**Gap between filled and empty levels, change in volume per atom, distance to the site's neighbours and maximum atomic spin moment of point defects in crystals that contain oxygen**

The following table gathers the gap between filled and empty levels, change in volume per atom, distance to the site's neighbours and maximum atomic spin moment of 12 point defects in crystals that contain oxygen. All values come from calculations with PBE, carried out in VASP.

| crystal | crystal structure | defect | gap between filled and empty levels (eV) | change in volume (%) | mean distance to neighbours (Å) | max. spin moment of an atom (μB) |
|---|---|---|---|---|---|---|
| MgZnO2 | P-4m2 | Cu-doped, +2% biaxial strain in the (001) plane, cell of 32 atoms | 0.262 | -0.5 | 2.01 | 0.58 |
| Si3SnO8 | C2/m | 4.17% N | 1.243 | 0.5 | 1.91 | 0.57 |
| CaLa2SnO6 | R-3 | Sb-doped, cell of 40 atoms | 0.000 | 1.1 | 2.15 | 0.23 |
| BaZrO3 | Cmmm | 8.33% N, +0.8% biaxial strain in the (110) plane | 0.134 | 0.2 | 2.16 | 0.47 |
| HfSn3O8 | Pmmm | P-doped, cell of 24 atoms | 0.337 | 5.5 | 2.42 | 0.32 |
| Al2O3 | R-3c | H-doped, cell of 40 atoms | 0.728 | 1.0 | 1.99 | 0.09 |
| GaInO3 | Cm | Hg-doped, cell of 30 atoms | 0.000 | 2.5 | 2.22 | 0.12 |
| Si3GeO8 | P2/m | 6.25% N | 0.538 | 0.8 | 1.83 | 0.55 |
| Mg4ZnO5 | R-3m | Ag-doped, cell of 40 atoms | 0.000 | 2.0 | 2.27 | 0.36 |
| SiO2 | C2 | Sb-doped, cell of 24 atoms | 0.670 | 2.0 | 2.00 | 0.23 |
| Li4TiO4 | Cmcm | Sb-doped, cell of 36 atoms | 0.373 | 2.2 | 2.01 | 0.20 |
| MgAlGaO4 | R3m | 6.25% N | 0.000 | 1.0 | 2.01 | 0.52 |

Compare H-doped Al2O3 with MgAlGaO4 with 6.25% N: their distance to the site's neighbours is almost the same, 1.99 Å against 2.01 Å, while their gap between filled and empty levels stands well apart, 0.728 eV against 0.000 eV. On the whole, crystals with a larger distance to the site's neighbours tend to have a smaller gap between filled and empty levels, although the trend is not without exceptions.

The tendency does not hold for P-doped HfSn3O8 and MgAlGaO4 with 6.25% N. With a larger distance to the site's neighbours (2.42 Å against 2.01 Å), P-doped HfSn3O8 still has a larger gap between filled and empty levels (0.337 eV against 0.000 eV). The 3 crystals that contain silicon have a mean gap between filled and empty levels of 0.817 eV, while the remaining ones average 0.204 eV.